For 7 phosphorus-doped crystals that contain arsenic we calculated the substitution energy, gap between filled and empty levels, change in volume per atom and distance to the site's neighbours with PBEsol, running VASP 6.6.1, and the results are summarised below.

```
crystal,crystal structure,defect,substitution energy (eV),gap between filled and empty levels (eV),change in volume (%),mean distance to neighbours (Å)
SbAs3Te5Se,P1,"P-doped, cell of 30 atoms",0.73,0.000,-2.2,2.80
TaAs,I4_1md,"P-doped, cell of 36 atoms",-0.77,0.000,-0.6,2.55
GaIn2As3,I-4m2,"P-doped, cell of 30 atoms",-0.02,0.026,-0.8,2.48
Al2SbAs,P3m1,"P-doped, cell of 36 atoms",-0.11,0.267,-0.6,2.44
Al2Ga3As5,Cm,"P-doped, cell of 30 atoms",-0.20,1.057,-0.8,2.38
LiBeAs,P4/nmm,"P-doped, cell of 24 atoms",-0.28,0.924,-1.3,2.23
AlB2Sb2As,P3m1,"P-doped, cell of 24 atoms",-0.55,0.563,-1.0,1.98
```

Of these crystals, P-doped SbAs3Te5Se has the largest distance to the site's neighbours, at 2.80 Å, whilst P-doped AlB2Sb2As has the smallest distance to the site's neighbours, at 1.98 Å. On the whole, the gap between filled and empty levels is smaller where the distance to the site's neighbours is larger.

Compare P-doped Al2Ga3As5 and P-doped AlB2Sb2As: 2.38 Å against 1.98 Å for the distance to the site's neighbours, but 1.057 eV against 0.563 eV for the gap between filled and empty levels, so the gap between filled and empty levels of P-doped Al2Ga3As5 is larger despite its larger distance to the site's neighbours. Averaged over the 3 crystals that contain aluminium, the distance to the site's neighbours is 2.27 Å. For the others it is 2.51 Å. Only neutral defects are considered, and atoms are exchanged with the pure elements.